Below are 7 crystals of space group P3m1 that contain sulfur. For each one the table gives the density, minimum direct gap and volume per atom, as calculated with rev-vdW-DF2 in VASP 6.6.1.

```
crystal     density (g/cm³)  minimum direct gap (eV)  volume per atom (Å³)
Pt2Sn2SeS7             6.14                      1.2                  21.0
W2TeSe2S               9.02                      0.8                  21.0
Hf5Se7S3               7.12                      1.1                  24.0
Zr2Se3S                5.11                      0.9                  24.4
HfSn2Se4S2             5.94                      0.8                  24.7
AgBiS2                 5.69                      1.6                  27.8
MgPbS2                 4.36                      1.6                  28.1
```

On the whole, volume per atom and density pull in opposite directions here: where the volume per atom is larger, the density is usually lower. Exceptions exist. For Hf5Se7S3, the volume per atom is 24.0 Å³ and the density 7.12 g/cm³, for Pt2Sn2SeS7 they are 21.0 Å³ and 6.14 g/cm³, so the volume per atom of Hf5Se7S3 is larger while its density is higher. Why is Hf5Se7S3 denser than Pt2Sn2SeS7 when its volume per atom is larger? Its mean atomic mass is 102.8 u, while that of Pt2Sn2SeS7 is 77.6 u. With density equal to mean atomic mass over volume per atom, the heavier atoms outweigh the extra volume.